## Table of densities of states near the Fermi level for crystals of two elements

VASP 6.6.1 calculations with v2-sregTM gave the densities of states near the Fermi level of the 12 crystals of two elements tabulated below. All calculations use structures relaxed earlier with r2SCAN. The formula, not the calculation, gives the mean atomic mass.

```
crystal           mean atomic mass (u)  DOS within 0.2 eV of the Fermi level (states/eV per atom)
ZrO (P-62m)                         54                                                        0.0
HfB2 (P6/mmm)                       67                                                        0.1
Pt3Ru2 (R-3m)                      157                                                        1.1
Co3Si (P6_3/mmc)                    51                                                        0.9
WAs2 (C2/m)                        111                                                        0.4
Al3Rh5 (Cmmm)                       74                                                        0.6
MoP (WC type)                       63                                                        0.4
VGe2 (P6_222)                       65                                                        0.6
VO2 (rutile)                        28                                                        0.5
Al3Au5 (Cmmm)                      133                                                        0.2
IrO2 (rutile)                       75                                                        0.5
Al3Pt5 (Cmmm)                      132                                                        0.3
```

Knowing the density of states near the Fermi level says little here about the mean atomic mass.